### Computed maximum atomic spin moment and gap between filled and empty levels for point defects in crystals that contain zirconium

This brief covers 7 point defects in crystals that contain zirconium. Their maximum atomic spin moment and gap between filled and empty levels, as listed in the table, were calculated with RPBE in SIESTA. All calculations start from geometries previously relaxed with PBE.

| crystal | crystal structure | defect | max. spin moment of an atom (μB) | gap between filled and empty levels (eV) |
|---|---|---|---|---|
| ZrTiO4 | I-4m2 | Zr vacancy, +1.6% biaxial strain in the (001) plane, cell of 29 atoms | 1.266 | 0.089 |
| Ba2ZrSnO6 | Fm-3m | V-doped, cell of 40 atoms | 1.017 | 0.000 |
| Ba2ZrTiO6 | P4mm | N-doped, cell of 40 atoms | 0.700 | 0.000 |
| Ba2ZrHfO6 | P4/mmm | P-doped, cell of 30 atoms | 0.668 | 0.207 |
| ZrO2 | Ccce | 6.25% N, −3.6% biaxial strain in the (110) plane | 0.612 | 0.323 |
| ZrHfSi2O8 | I-4m2 | Bi-doped, cell of 36 atoms | 0.290 | 0.566 |
| ZrHfO4 | P-4m2 | Bi-doped, cell of 24 atoms | 0.152 | 0.211 |

P-doped Ba2ZrHfO6 and Bi-doped ZrHfO4 have nearly the same gap between filled and empty levels (0.207 eV and 0.211 eV) but clearly different values of maximum atomic spin moment (0.668 μB and 0.152 μB). A larger gap between filled and empty levels is, for the most part, accompanied by a smaller maximum atomic spin moment. The tendency does not hold for the Zr vacancy in ZrTiO4 compared with N-doped Ba2ZrTiO6. Although the gap between filled and empty levels of the Zr vacancy in ZrTiO4 is larger, 0.089 eV as opposed to 0.000 eV, its maximum atomic spin moment of 1.266 μB is larger than the 0.700 μB of N-doped Ba2ZrTiO6. A mean gap between filled and empty levels of 0.069 eV is found for the 3 entries that contain barium, as against 0.297 eV for the others.